Crystals of three elements: volume per atom, elastic constant C44 and Young's modulus

All volume per atom, elastic constant C44 and Young's modulus values in the following table come from PET-OMat-S calculations in UPET. The table covers 16 crystals of three elements.

```
crystal,structure,volume per atom (Å³),C44 (GPa),Young's modulus (GPa)
VFeO3,R32,10.6,68.77,180
LaAl2N3,P-3m1,11.4,72.46,172
Ge2SnN4,R3m,11.4,110.94,300
Al3Ni4Cu,P4/mmm,11.8,121.81,120
TiNiSi,P-62m,13.2,120.73,223
Co2RuSi6,I4/mmm,13.7,81.17,154
HgRu3C,Pm-3m,13.8,93.09,287
HfTaC2,P-6m2,13.9,137.47,205
MnFeSb,P-62m,15.8,35.29,53
TiCoAg2,P4mm,15.8,50.63,95
HfCoSi,half-Heusler,16.1,52.10,150
Mg5TeS4,I-4m2,25.1,22.55,47
Ga4SbAs3,P-43m,25.4,44.29,87
Zn2CdSe3,P6_3mc,25.7,19.24,57
GaIn2Sb3,I-4m2,34.3,26.53,50
K4SnP2,R-3m,38.1,7.39,19
```

The highest elastic constant C44 in the table belongs to HfTaC2 (137.47 GPa), the lowest to K4SnP2 (7.39 GPa). On the whole, Young's modulus rises with elastic constant C44 in this table, though not in every case. There are exceptions, such as Al3Ni4Cu and VFeO3: Al3Ni4Cu has the higher elastic constant C44 (121.81 GPa against 68.77 GPa), yet its Young's modulus is lower (120 GPa against 180 GPa). Among the 3 crystals that contain antimony, the elastic constant C44 averages 35.37 GPa. The remaining crystals average 73.72 GPa.